The table lists the mean nearest-neighbour distance, density and formation energy of 20 crystals of space group Cm, calculated with MACE-MPA-0 in MACE 0.3.16. The values of mean atomic mass were taken from the formulas and were not part of the computed results.

```
crystal,mean nearest-neighbour distance (Å),density (g/cm³),formation energy (eV/atom),mean atomic mass (u)
GePb3C2,2.382,8.77,1.0907,119.7
ZrHfSnPb3O9,2.136,8.66,-2.2929,76.9
Ni7PtSiGe7,2.364,8.50,-0.3438,71.4
LaLuY2O6,2.259,6.80,-3.6372,58.8
MgGe2PbN4,1.947,6.31,-0.0971,54.1
Ga2InN3,1.989,6.30,-0.2998,49.4
LaTa2AlO8,1.933,6.12,-3.0944,54.6
Al5Cu3Rh2,2.486,6.11,-0.5214,53.1
ZnCdO2,2.053,5.98,-1.3326,52.4
LaYO3,2.316,5.91,-3.6098,55.2
MgCd5O6,2.146,5.85,-1.4012,56.9
Si4Ge4SnPb3,2.500,5.83,0.2209,95.3
GaIn2Sb2As,2.631,5.39,-0.1685,103.0
AlGa4In3Sb8,2.715,5.25,-0.1393,101.5
MgHgS2,2.501,4.78,-0.7719,72.3
ZnBeO2,1.744,4.70,-2.1812,26.6
Si3Ge6Sn,2.433,4.54,0.0348,63.9
SiGe2SnS5,2.369,3.72,-0.2540,50.3
ScBP2,2.133,3.11,-0.5466,29.4
MgSiO3,1.757,3.05,-2.6306,20.1
```

When the crystals were compared pairwise, the one with the larger mean nearest-neighbour distance usually also had the higher mean atomic mass. An exception was Al5Cu3Rh2, whose mean nearest-neighbour distance of 2.486 Å exceeded the 2.136 Å of ZrHfSnPb3O9, while its mean atomic mass of 53.1 u was lower than the 76.9 u of ZrHfSnPb3O9. A similar mean nearest-neighbour distance did not imply a similar mean atomic mass: Al5Cu3Rh2 (2.486 Å) and Si4Ge4SnPb3 (2.500 Å) had values of mean atomic mass of 53.1 u and 95.3 u, respectively. The mean nearest-neighbour distance was largest for AlGa4In3Sb8 (2.715 Å) and smallest for ZnBeO2 (1.744 Å).